Calculated band gaps of crystals that contain gallium

The table below gives calculated band gaps for 14 crystals that contain gallium, obtained with PBE0@PBE as implemented in GPAW 26.7.0. Geometry relaxation was done separately with r2SCAN, and the resulting structures were used as they stood. The mean atomic mass is not a calculated result. It follows directly from the chemical formula.

| crystal | band gap (eV) | mean atomic mass (u) |
|---|---|---|
| AlGa3In2As6 (Cm) | 1.53 | 76.3 |
| AlGa2InAs4 (Pm) | 1.61 | 72.6 |
| AlGa4InAs5P (Cm) | 1.93 | 68.9 |
| Ga6As5P (P3m1) | 2.02 | 68.7 |
| Ga2AsP (P-4m2) | 2.62 | 61.3 |
| Al3Ga2In3As2P6 (P1) | 2.53 | 56.3 |
| AlGaIn2P4 (Cm) | 2.65 | 56.3 |
| GaB2As3 (Imm2) | 1.79 | 52.7 |
| SrCaTaGaO6 (I-4) | 6.82 | 47.4 |
| CaGaGeH (P3m1) | 1.55 | 45.9 |
| GaN (zinc blende) | 3.67 | 41.9 |
| Al3Ga3In2N8 (Pm) | 2.88 | 39.5 |
| Ga2O3 (Pbcn) | 4.87 | 37.5 |
| Al5Ga3N8 (Pm) | 5.28 | 28.5 |

Sorting the table by band gap shows that the mean atomic mass is mostly lower where the band gap is larger, though not in every case. The trend does not hold for Ga2AsP and CaGaGeH. Although Ga2AsP has the larger band gap of the two (2.62 eV versus 1.55 eV), its mean atomic mass of 61.3 u is higher than that of CaGaGeH (45.9 u). A further case is SrCaTaGaO6, whose band gap (6.82 eV) is larger than that of Al3Ga3In2N8 (2.88 eV) but whose mean atomic mass (47.4 u) is higher than that of Al3Ga3In2N8 (39.5 u). Across the set, band gap ranges from 1.53 eV for AlGa3In2As6 to 6.82 eV for SrCaTaGaO6. These calculations do not show whether all of these crystals can be made, and some of them exist only on paper.